Listed here are 7 crystals that contain tin together with their Fermi velocities, as calculated in VASP at the PBE+D3(BJ) level. Unlike the other columns, the mean atomic mass is fixed by the formula and was not calculated.

\begin{tabular}{lrr}
\hline
crystal & mean Fermi velocity (×10⁵ m/s) & mean atomic mass (u) \\
\hline
CdSnN2 (R3m) & 1.9 & 65 \\
SiSnSb2 (R3m) & 4.0 & 98 \\
CuSnO2 (Pm) & 4.3 & 54 \\
SnTeSe (R3m) & 6.7 & 108 \\
HgSnTeSe (Pmm2) & 6.9 & 131 \\
AgSn3 (P-3m1) & 9.2 & 116 \\
InSn (C2/m) & 13.0 & 117 \\
\hline
\end{tabular}

In terms of Fermi velocity, InSn comes top with 13.0 ×10⁵ m/s and CdSnN2 bottom with 1.9 ×10⁵ m/s. On the whole, the mean atomic mass tends to be higher where the Fermi velocity is higher. CuSnO2 does not follow this pattern: its Fermi velocity is higher than that of CdSnN2 (4.3 ×10⁵ m/s against 1.9 ×10⁵ m/s), yet its mean atomic mass is lower (54 u against 65 u).